## Exercise on sodium-doped crystals that contain oxygen: gap between filled and empty levels, substitution energy and distance to the site's neighbours

The table below lists the gap between filled and empty levels, substitution energy and distance to the site's neighbours of 10 sodium-doped crystals that contain oxygen, all calculated with r2SCAN in VASP 6.6.1.

| crystal | crystal structure | defect | gap between filled and empty levels (eV) | substitution energy (eV) | mean distance to neighbours (Å) |
|---|---|---|---|---|---|
| MgO | rock salt | Na-doped, cell of 32 atoms | 0.00 | 4.9 | 2.210 |
| Ba2ZrHfO6 | P4/mmm | Na-doped, cell of 30 atoms | 0.00 | 5.2 | 2.996 |
| HfSiO4 | I4_1/amd | Na-doped, cell of 36 atoms | 0.00 | 13.8 | 2.350 |
| ZnO | wurtzite | Na-doped, cell of 36 atoms | 0.00 | 1.6 | 2.189 |
| Si2N2O | Cmc2_1 | Na-doped, cell of 30 atoms | 0.33 | 9.6 | 2.329 |
| Ag3SO4F | P-43m | Na-doped, cell of 36 atoms | 1.28 | -3.5 | 2.384 |
| LiNbO2 | P6_3/mmc | Na-doped, cell of 32 atoms | 1.84 | 0.9 | 2.202 |
| KNO3 | R3m | Na-doped, cell of 35 atoms | 3.46 | 0.5 | 2.674 |
| KBrO3 | R3m | Na-doped, cell of 35 atoms | 4.04 | 0.6 | 2.879 |
| KLaHf2O6 | I-42m | Na-doped, cell of 40 atoms | 4.59 | 0.2 | 3.128 |

Compare the gap between filled and empty levels with the substitution energy: where the first is larger, the second is usually lower. Na-doped KBrO3 and Na-doped Ag3SO4F go against this. The gap between filled and empty levels is larger for Na-doped KBrO3 (4.04 eV) than for Na-doped Ag3SO4F (1.28 eV), whereas the substitution energy of Na-doped KBrO3, 0.6 eV, is higher than that of Na-doped Ag3SO4F, -3.5 eV. Averaged over the 3 crystals that contain potassium, the gap between filled and empty levels is 4.03 eV. For the remaining crystals the average is 0.49 eV.

Each defect is neutral, and its energy is taken with the pure elements as the source and sink of atoms.